The distance to the site's neighbours, change in volume per atom and substitution energy of point defects in crystals that contain tungsten

We have now completed MACE-MPA-0+D3(BJ) calculations in MACE for 13 point defects in crystals that contain tungsten, and the table below gives the resulting distance to the site's neighbours, change in volume per atom and substitution energy for each of them.

| crystal | crystal structure | defect | mean distance to neighbours (Å) | change in volume (%) | substitution energy (eV) |
|---|---|---|---|---|---|
| WSe2 | P6_3/mmc | I-doped, cell of 24 atoms | 2.7812 | 2.705 | 0.79 |
| WMoTeSe3 | P3m1 | In-doped, cell of 24 atoms | 2.8035 | 2.391 | 2.28 |
| WTeSe | P6_3mc | I-doped, cell of 24 atoms | 2.7838 | 1.232 | 0.08 |
| WMoS4 | P-6m2 | As-doped, cell of 24 atoms | 2.5517 | 0.806 | 1.71 |
| WSeS | P-6m2 | As-doped, cell of 36 atoms | 2.5336 | 0.764 | 1.88 |
| W4Te3S5 | Cm | Ta-doped, cell of 24 atoms | 2.5035 | 0.610 | -1.06 |
| WMo3S8 | P-6m2 | Ga-doped, cell of 48 atoms | 2.4352 | 0.604 | 2.88 |
| W2MoS6 | Cm | Nb-doped, cell of 36 atoms | 2.4409 | 0.165 | -0.35 |
| W2Mo2Se5S3 | P3m1 | Cr-doped, cell of 36 atoms | 2.3856 | 0.019 | 1.15 |
| W4Se7S | P3m1 | Mo-doped, cell of 36 atoms | 2.4819 | -0.135 | -0.25 |
| WMoSe2S2 | P-3m1 | Fe-doped, cell of 36 atoms | 2.3640 | -0.399 | 1.56 |
| WMoSe4 | P-6m2 | As-doped, cell of 24 atoms | 2.5437 | -0.503 | 1.31 |
| WMoTe2S2 | P3m1 | As-doped, cell of 24 atoms | 2.5816 | -1.511 | -0.23 |

Knowing the change in volume per atom of a crystal in this table tells us little about its substitution energy. Ta-doped W4Te3S5 and Ga-doped WMo3S8 have almost the same change in volume per atom (0.610 % and 0.604 %), yet their substitution energy differs clearly, at -1.06 eV and 2.88 eV.

The defects are neutral, and their energies refer to atoms exchanged with the pure elements.